For 9 crystals with the zinc-blende structure, the band gaps below were calculated with TPSS in Quantum ESPRESSO 7.5. All calculations use structures relaxed earlier with r2SCAN. Unlike the other columns, the mean atomic mass follows directly from the formula.

```
crystal	band gap (eV)	mean atomic mass (u)
HfC	0.287	95
PdO	0.000	61
AlP	1.641	29
LiF	8.399	13
SiC	1.476	20
BP	1.381	21
BeS	3.282	21
WP	0.000	107
ZnS	2.346	49
```

As a rule, a higher mean atomic mass goes with a smaller band gap in this table. One exception: ZnS has a higher mean atomic mass than BP (49 u against 21 u), while its band gap is larger (2.346 eV against 1.381 eV).